Point defects in crystals that contain oxygen: outward shift of the neighbours and maximum shift of a host atom

All outward shift of the neighbours and maximum shift of a host atom values in the following table come from SevenNet-l3i5+D3(BJ) calculations in SevenNet. The table covers 9 point defects in crystals that contain oxygen.

```json
[
  {"crystal": "Ta8Ag2O21", "crystal structure": "C2/m", "defect": "O vacancy (site 1 of 8), cell of 30 atoms", "mean outward shift of neighbours (Å)": -0.292, "max. shift of a host atom (Å)": 0.6},
  {"crystal": "ZnO", "crystal structure": "zinc blende", "defect": "O vacancy, cell of 31 atoms", "mean outward shift of neighbours (Å)": -0.225, "max. shift of a host atom (Å)": 0.2},
  {"crystal": "ZrHf2TiO8", "crystal structure": "P-42m", "defect": "O vacancy (4-fold site), cell of 23 atoms", "mean outward shift of neighbours (Å)": -0.136, "max. shift of a host atom (Å)": 0.1},
  {"crystal": "GeSn3O8", "crystal structure": "Pmmm", "defect": "O vacancy (site 4 of 4), cell of 23 atoms", "mean outward shift of neighbours (Å)": -0.115, "max. shift of a host atom (Å)": 0.2},
  {"crystal": "SnPbO2", "crystal structure": "P4/nmm", "defect": "Sn-on-Pb antisite, cell of 32 atoms", "mean outward shift of neighbours (Å)": -0.077, "max. shift of a host atom (Å)": 0.1},
  {"crystal": "InHO2", "crystal structure": "Pmn2_1", "defect": "O vacancy (site 2 of 2), cell of 31 atoms", "mean outward shift of neighbours (Å)": 0.077, "max. shift of a host atom (Å)": 0.7},
  {"crystal": "Na2HgO2", "crystal structure": "I4/mmm", "defect": "Na-on-Hg antisite, cell of 25 atoms", "mean outward shift of neighbours (Å)": 0.113, "max. shift of a host atom (Å)": 0.1},
  {"crystal": "Cd2SnO4", "crystal structure": "Pbam", "defect": "Cd vacancy, cell of 27 atoms", "mean outward shift of neighbours (Å)": 0.141, "max. shift of a host atom (Å)": 0.6},
  {"crystal": "Lu2TaNbO8", "crystal structure": "P2", "defect": "Lu vacancy (site 1 of 2), cell of 23 atoms", "mean outward shift of neighbours (Å)": 0.176, "max. shift of a host atom (Å)": 0.4}
]
```

I find no clear connection between maximum shift of a host atom and outward shift of the neighbours among these crystals. Of all entries, the Lu vacancy in Lu2TaNbO8 has the largest outward shift of the neighbours, at 0.176 Å, and the O vacancy in Ta8Ag2O21 the smallest, at -0.292 Å.